**Comparing crystals of space group R3 that contain silicon by lattice parameter c, elastic constant C44 and density**

The table below lists the lattice parameter c, elastic constant C44 and density of 6 crystals of space group R3 that contain silicon, all calculated with r2SCAN in VASP 6.6.1.

| crystal | c (Å) | C44 (GPa) | density (g/cm³) |
|---|---|---|---|
| Co3IrSi4 | 7.7988 | 106.7 | 8.8 |
| Co3PtSi4 | 7.8900 | 82.1 | 8.8 |
| Co3PdSi4 | 7.8867 | 87.4 | 7.2 |
| Co3NiSi4 | 7.6417 | 110.6 | 6.8 |
| Si13Sn | 9.5531 | 58.7 | 2.7 |
| Si13Ge | 9.4461 | 62.5 | 2.6 |

Put the crystals in order of elastic constant C44, and their lattice parameters c appear in exactly the reverse order.